For 7 crystals that contain bromine, band gap on the k-point mesh and net spin moment per atom were calculated with VASP at the PBE+U level, and the results are collected below. A gap below 0.1 eV counts as zero.

| crystal | structure | gap on the k-point mesh (eV) | net moment per atom (μB) |
|---|---|---|---|
| Na3GdBr6 | P2_1/c | 4.11 | 0.7 |
| EuBrCl | Pnma | 3.08 | 2.3 |
| BaGdBr5 | C2/c | 3.00 | 1.0 |
| EuIBr | Pnma | 2.91 | 2.3 |
| RbEuBr3 | Cmcm | 2.76 | 1.4 |
| Eu7BrClF12 | P-6 | 2.36 | 2.3 |
| Eu3AsBr3 | I4_132 | 1.33 | 3.0 |

With some exceptions, the crystals whose net spin moment per atom is larger show a smaller band gap on the k-point mesh. The trend does not hold for EuBrCl and RbEuBr3. Although EuBrCl has the larger net spin moment per atom (2.3 μB against 1.4 μB), its band gap on the k-point mesh is larger: 3.08 eV against 2.76 eV. Among these crystals, Na3GdBr6 has the largest band gap on the k-point mesh (4.11 eV) and Eu3AsBr3 the smallest (1.33 eV).